Here we have 9 crystals of space group Cm that contain phosphorus, and for each of them the effective electron mass and density as calculated with PBE+D3. The calculations were run in CP2K.

```
crystal,electron mass (mₑ),density (g/cm³)
AlGa6InAs6P2,0.035,4.8
Al2GaInSb2AsP,0.064,4.5
AlIn2AsP2,0.073,4.4
Al4In8SbAsP10,0.084,4.2
Al5In3Sb4As2P2,0.095,4.4
AlGa3AsP3,0.123,3.9
Al7InSb4As2P2,0.192,4.0
Cd2SbPS6,0.240,4.0
Al2InAsP2,0.356,3.7
```

On the whole, crystals with a higher density have a smaller effective electron mass, though there are exceptions. One exception is Cd2SbPS6 compared with AlGa3AsP3. Although the density of Cd2SbPS6 is higher, at 4.0 g/cm³ against 3.9 g/cm³, its effective electron mass of 0.240 mₑ is larger than the 0.123 mₑ of AlGa3AsP3. No crystal in the table exceeds Al2InAsP2 in effective electron mass, which reaches 0.356 mₑ there, and none falls below AlGa6InAs6P2, at 0.035 mₑ.